For 11 point defects in crystals that contain iridium, the table gives maximum shift of a host atom and density of states near the Fermi level as calculated with PBEsol in VASP 6.6.1.

```
crystal     crystal structure                                      defect  max. shift of a host atom (Å)  DOS within 0.4 eV of the Fermi level (states/eV per atom)
TiIr2WO8                 Cmm2   O vacancy (site 2 of 4), cell of 23 atoms                          0.633                                                      0.172
SrIrP                   P2_13                 P vacancy, cell of 23 atoms                          0.616                                                      0.426
IrO2                   rutile            H interstitial, cell of 25 atoms                          0.302                                                      0.437
PdPtIr2Si4                 Pm                Pt vacancy, cell of 31 atoms                          0.247                                                      0.176
Al3Cu2Ir                 Cmmm  Al vacancy (8-fold site), cell of 23 atoms                          0.239                                                      0.246
CoIrSi4                  R-3m         Si-on-Co antisite, cell of 24 atoms                          0.169                                                      0.294
Cu6RhIr                 P-6m2  Cu vacancy (site 2 of 2), cell of 23 atoms                          0.116                                                      0.858
TaIr3              Cu3Au type            C interstitial, cell of 33 atoms                          0.072                                                      0.388
Nb3Ir                   Pm-3n         Ir-on-Nb antisite, cell of 32 atoms                          0.045                                                      0.788
Co2Ir               CdI2 type                Co vacancy, cell of 26 atoms                          0.038                                                      1.365
PtIrMo6                  Pm-3         Mo-on-Ir antisite, cell of 32 atoms                          0.013                                                      0.999
```

With 0.633 Å, the O vacancy in TiIr2WO8 has the largest maximum shift of a host atom in the table, while the Mo-on-Ir antisite in PtIrMo6 has the smallest, 0.013 Å. Crystals with a higher density of states near the Fermi level mostly have a smaller maximum shift of a host atom, though not without exceptions.

Compare the P vacancy in SrIrP with the Al vacancy in Al3Cu2Ir: the P vacancy in SrIrP has the higher density of states near the Fermi level, 0.426 states/eV per atom against 0.246 states/eV per atom, and still its maximum shift of a host atom (0.616 Å) is larger than that of the Al vacancy in Al3Cu2Ir (0.239 Å). The same kind of exception occurs for the H interstitial in IrO2 against the Si-on-Co antisite in CoIrSi4. With 0.437 states/eV per atom, the H interstitial in IrO2 has the higher density of states near the Fermi level of the two (0.294 states/eV per atom for the Si-on-Co antisite in CoIrSi4), while its maximum shift of a host atom of 0.302 Å is larger than the 0.169 Å of the Si-on-Co antisite in CoIrSi4.